The table below lists the maximum atomic spin moment and maximum gap near the Fermi level of 8 point defects in crystals that contain oxygen, calculated with PBE+D3(BJ) in VASP. All calculations used structures that had previously been relaxed with PBE.

\begin{tabular}{lrrrr}
\hline
crystal & crystal structure & defect & max. spin moment of an atom (μB) & max. gap near the Fermi level (eV) \\
\hline
Mg3Zn2O5 & R-3m & Zn vacancy, cell of 39 atoms & 0.2 & 2.757 \\
SiGeO4 & C2 & 6.25\% N & 0.5 & 1.795 \\
AlInO3 & R32 & 12.5\% Cd & 0.1 & 2.043 \\
CdSnO3 & R32 & Al-doped, cell of 30 atoms & 0.1 & 0.571 \\
ZnBeO2 & I-42d & Au-doped, cell of 40 atoms & 0.4 & 1.207 \\
Na2HgO2 & I4/mmm & Na-on-Hg antisite, cell of 25 atoms & 0.3 & 1.610 \\
SiO2 & P6\_322 & As-doped, cell of 36 atoms & 0.4 & 2.279 \\
GeO2 & P3\_221 & 16.7\% In & 0.2 & 2.545 \\
\hline
\end{tabular}

The largest maximum gap near the Fermi level in the table belongs to the Zn vacancy in Mg3Zn2O5 (2.757 eV), whereas the smallest maximum gap near the Fermi level is found for Al-doped CdSnO3 (0.571 eV). Within this set, the maximum atomic spin moment shows no evident dependence on the maximum gap near the Fermi level.